The table below lists the substitution energy and density of states near the Fermi level of 6 niobium-doped crystals that contain iridium, which we calculate with r2SCAN in VASP.

```
crystal    crystal structure                      defect  substitution energy (eV)  DOS within 0.4 eV of the Fermi level (states/eV per atom)
Ir                       fcc  Nb-doped, cell of 36 atoms                     -2.28                                                      0.894
Ir3RuO8                 Cmmm  Nb-doped, cell of 24 atoms                     -5.91                                                      0.418
IrRuO4                  Cmmm  Nb-doped, cell of 24 atoms                     -5.83                                                      0.472
Ti3In3Ir2              P-62m  Nb-doped, cell of 24 atoms                      0.90                                                      0.469
TiIr3             Cu3Au type  Nb-doped, cell of 32 atoms                      0.31                                                      0.666
TaAl4Ir5              P4/mmm  Nb-doped, cell of 40 atoms                      0.01                                                      0.192
```

The table shows no clear relation between the substitution energy and the density of states near the Fermi level. The substitution energy is highest for Nb-doped Ti3In3Ir2, at 0.90 eV, and lowest for Nb-doped Ir3RuO8, at -5.91 eV.

Defect energies refer to neutral defects, with atoms exchanged with the pure elements.